**Results for crystals that contain manganese: maximum atomic spin moments**

Calculations with PBE in VASP were carried out for 9 crystals that contain manganese. The table gives the resulting maximum atomic spin moments. The mean atomic mass listed in the table is not a result of the calculations but follows directly from the chemical formula.

| crystal | structure | max. spin moment of an atom (μB) | mean atomic mass (u) |
|---|---|---|---|
| La4MgMn | F-43m | 2.5 | 105.8 |
| MnCdTe2 | R-3m | 4.1 | 105.6 |
| MnNi4PdPt2 | Pmm2 | 3.5 | 98.3 |
| BaMnPd3B | Pnma | 3.8 | 87.1 |
| MnCd | CsCl type | 3.7 | 83.7 |
| MnFeCoSi | I-4 | 2.5 | 49.5 |
| VMnInB2 | C2/m | 0.4 | 48.5 |
| CaMn3Al9 | C2/m | 1.7 | 34.4 |
| VMn2Si12 | C2/c | 0.6 | 33.2 |

At the two ends of the range in maximum atomic spin moment are VMnInB2, with 0.4 μB, and MnCdTe2, with 4.1 μB. A larger maximum atomic spin moment mostly goes together with a higher mean atomic mass in this table. The tendency does not hold for BaMnPd3B and La4MgMn: with 3.8 μB the maximum atomic spin moment of BaMnPd3B is larger than the 2.5 μB of La4MgMn, while the mean atomic mass of BaMnPd3B, 87.1 u, is lower than that of La4MgMn, 105.8 u. Calculations of this kind do not establish whether all of these crystals can be synthesised, and some of them exist only on paper.